Below are 7 crystals of space group R-3 that contain oxygen with their band gaps. The values come from G0W0@PBE calculations in VASP. Structural relaxation had been carried out beforehand with PBEsol. The mean atomic mass column is obtained from the formula, not from the calculations.

| crystal | band gap (eV) | mean atomic mass (u) |
|---|---|---|
| NaLiN2O6 | 6.886 | 15.39 |
| NaNbO3 | 6.050 | 32.78 |
| MgTiBi2O6 | 3.742 | 58.61 |
| Ba2SrTeO6 | 5.566 | 58.59 |
| Al2O3 | 8.490 | 20.39 |
| MgTiO3 | 5.683 | 24.03 |
| CaSnB2O6 | 6.330 | 27.64 |

Crystals with a larger band gap mostly have a lower mean atomic mass. The tendency does not hold for NaNbO3 and MgTiO3. Although NaNbO3 has the larger band gap of the two (6.050 eV, 5.683 eV), its mean atomic mass of 32.78 u is higher than the 24.03 u of MgTiO3. Al2O3 has the largest band gap in the table (8.490 eV) and MgTiBi2O6 the smallest (3.742 eV).